The calculations used HSE06 as implemented in the unnamed plane-wave code. They were carried out for 9 films with (100) faces. The table gives the resulting surface energy, band gap and mean nearest-neighbour distance.

| crystal | crystal structure | film | surface energy (J/m²) | band gap (eV) | mean nearest-neighbour distance (Å) |
|---|---|---|---|---|---|
| ScZrTaO6(100) | P4_2nm | 7.2 Å | 1.20 | 5.0 | 1.951 |
| Sr2TiO4(100) | I4/mmm | 5.8 Å | 1.14 | 3.3 | 2.084 |
| ZnGeO3(100) | Pnma | 7.6 Å | 1.03 | 3.2 | 1.856 |
| LaZnPO(100) | P4/nmm | 12.0 Å | 0.93 | 1.9 | 2.355 |
| Cd2SiSnP4(100) | I-4 | 11.5 Å | 0.85 | 1.5 | 2.360 |
| Al2CuAgTe4(100) | I-42m | 15.2 Å | 0.73 | 1.3 | 2.591 |
| Mg2ZnCd2S5(100) | Imm2 | 6.0 Å | 0.53 | 3.1 | 2.398 |
| Cu2GeSe2S(100) | Cmc2_1 | 5.8 Å | 0.15 | 1.9 | 2.298 |
| MgAg2GeTe4(100) | I-42m | 6.3 Å | 0.15 | 2.2 | 2.645 |

- Split the table into the 4 crystals that contain oxygen and the others. The mean surface energy is 1.07 J/m² in the first group. It is 0.48 J/m² in the second.
- In most pairs of crystals, the one with the higher surface energy has the smaller mean nearest-neighbour distance.
- Al2CuAgTe4(100) and Cu2GeSe2S(100) go against this tendency. Al2CuAgTe4(100) has the higher surface energy, 0.73 J/m² against 0.15 J/m². Yet its mean nearest-neighbour distance is larger, 2.591 Å against 2.298 Å.